Here 10 point defects in crystals that contain titanium are set side by side by their substitution energy and density of states near the Fermi level. Every value was computed with r2SCAN using GPAW.

| crystal | crystal structure | defect | substitution energy (eV) | DOS within 0.4 eV of the Fermi level (states/eV per atom) |
|---|---|---|---|---|
| ZrHfTiN3 | P3m1 | W-doped, cell of 24 atoms | 3.639 | 0.33 |
| TiAl6W | C2/m | Cd-doped, cell of 24 atoms | 1.183 | 0.26 |
| TiMoN2 | P-3m1 | P-doped, cell of 36 atoms | 3.015 | 0.42 |
| TiAl | WC type | Si-doped, cell of 36 atoms | -0.422 | 0.97 |
| TiCrP | P-62m | Mn-doped, cell of 27 atoms | -0.269 | 0.50 |
| TiMo | CsCl type | Hf-doped, cell of 32 atoms | 0.263 | 1.48 |
| TiSi | Cmmm | Ta-doped, cell of 32 atoms | 0.611 | 0.55 |
| Hf2TiC3 | P-3m1 | Zr-doped, cell of 24 atoms | -0.108 | 0.13 |
| Hf3TiAl2C2 | P3m1 | Zr-doped, cell of 32 atoms | -0.122 | 0.31 |
| TiH2 | fluorite | Pb-doped, cell of 24 atoms | 4.919 | 0.45 |

No consistent relation between the substitution energy and the density of states near the Fermi level emerges from these values. The highest density of states near the Fermi level in the table belongs to Hf-doped TiMo, at 1.48 states/eV per atom, while Zr-doped Hf2TiC3 sits at the other end with 0.13 states/eV per atom. These are neutral defects, and their energies are measured against the pure elements with which atoms are exchanged.